# Computed maximum atomic spin moment and maximum gap near the Fermi level of point defects in crystals that contain oxygen

Values of maximum atomic spin moment and maximum gap near the Fermi level were calculated for 16 point defects in crystals that contain oxygen using PBEsol in the unnamed plane-wave code and are tabulated here.

```
crystal     crystal structure                                       defect  max. spin moment of an atom (μB)  max. gap near the Fermi level (eV)
SrTiO3                   Amm2                   Bi-doped, cell of 30 atoms                             0.136                                0.93
Ba2LaNbO6                C2/m                                     16.7% Sn                             0.059                                3.27
BiVO4                  I4_1/a  middle pair of Cl dopants, cell of 24 atoms                             0.640                                1.80
GeO2                   rutile                                     12.5% Fe                             1.482                                0.48
ZrSiO4                 I4_1/a                                      3.12% N                             0.478                                2.90
SiO2                   P3_221                    N-doped, cell of 27 atoms                             0.506                                4.10
YAlO3                    Pnma                   Ge-doped, cell of 40 atoms                             0.287                                3.63
Mg2HfGeO6                  R3   Mg vacancy (site 2 of 2), cell of 39 atoms                             0.201                                3.95
LiNbO3                    R-3                   Sn-doped, cell of 40 atoms                             0.185                                3.67
La2MgMnO6                 R-3                   Li-doped, cell of 40 atoms                             2.352                                1.46
Ba3HfTi2O9               Cmm2                    P-doped, cell of 30 atoms                             0.377                                1.25
CaTiGeO5                 C2/c                   Ga-doped, cell of 32 atoms                             0.155                                2.77
Sr3V2O8                  R-3m                                     8.33% In                             0.243                                1.65
La2Si2O7               P2_1/m                                     12.5% Bi                             0.261                                2.89
ZnIn2O4                spinel                 In vacancy, cell of 27 atoms                             0.377                                1.08
Bi2SiO5                Cmc2_1                   Ge-doped, cell of 32 atoms                             0.179                                2.62
```

Across the table, Li-doped La2MgMnO6 is at the top end of the maximum atomic spin moment range with 2.352 μB, and Ba2LaNbO6 with 16.7% Sn is at the bottom end with 0.059 μB. Knowing the maximum gap near the Fermi level of a crystal here says little about its maximum atomic spin moment.